# A table of lattice parameter a and Fermi velocity for crystals with the Heusler structure

The table below gives the lattice parameter a and Fermi velocity for 8 crystals with the Heusler structure. All numbers come from PBE calculations run in Quantum ESPRESSO.

| crystal | a (Å) | mean Fermi velocity (×10⁵ m/s) |
|---|---|---|
| MgAlIr2 | 6.10 | 9.484 |
| LiPd2Bi | 6.56 | 6.354 |
| MnNi2Sb | 6.07 | 4.310 |
| LiIn2Ir | 6.53 | 8.785 |
| LiAl2Ir | 6.04 | 7.659 |
| LiGa2Ir | 6.09 | 7.788 |
| TiNi2Au | 6.02 | 3.104 |
| Li2MgIn | 6.71 | 9.965 |

- In most cases, a higher Fermi velocity goes with a larger lattice parameter a.
- The trend does not hold for MgAlIr2 and LiPd2Bi. MgAlIr2 has a Fermi velocity of 9.484 ×10⁵ m/s, while LiPd2Bi has 6.354 ×10⁵ m/s. However, MgAlIr2 has a lattice parameter a of 6.10 Å, which is smaller than the 6.56 Å of LiPd2Bi.
- Of the crystals in the table, 4 contain iridium. Their mean Fermi velocity is 8.429 ×10⁵ m/s. The mean Fermi velocity of all others is 5.933 ×10⁵ m/s.
- One element changes down its group in the series LiAl2Ir 7.659 ×10⁵ m/s, LiGa2Ir 7.788 ×10⁵ m/s, LiIn2Ir 8.785 ×10⁵ m/s. Along this series, the Fermi velocity grows at each step.